# Point defects in crystals that contain sulfur: defect formation energy and maximum shift of a host atom

For 6 point defects in crystals that contain sulfur, we calculated the defect formation energy and maximum shift of a host atom with vdW-DF-C09, using SIESTA, and collect the results here.

| crystal | crystal structure | defect | defect formation energy (eV) | max. shift of a host atom (Å) |
|---|---|---|---|---|
| ZrTiS4 | P-3m1 | Zr vacancy, cell of 23 atoms | 8.75 | 0.0 |
| TiCrS4 | Cmmm | Ti vacancy, cell of 23 atoms | 6.03 | 0.2 |
| WMo3Se2S6 | Cm | Mo vacancy (site 1 of 3), cell of 23 atoms | 5.81 | 0.5 |
| Sr2Pb2SO3 | Fmm2 | O vacancy (site 1 of 2), cell of 31 atoms | 3.66 | 0.4 |
| PtSnS4 | Imma | S-on-Pt antisite, cell of 24 atoms | 1.96 | 0.1 |
| Sb2S3 | R-3m | S vacancy (3-fold site), cell of 34 atoms | 1.72 | 0.1 |

Of all entries, the Mo vacancy in WMo3Se2S6 has the largest maximum shift of a host atom, at 0.5 Å, and the Zr vacancy in ZrTiS4 the smallest, at 0.0 Å. Here the maximum shift of a host atom does not follow the defect formation energy in any obvious way. The defects are neutral, and their energies are for atoms exchanged with the pure elements.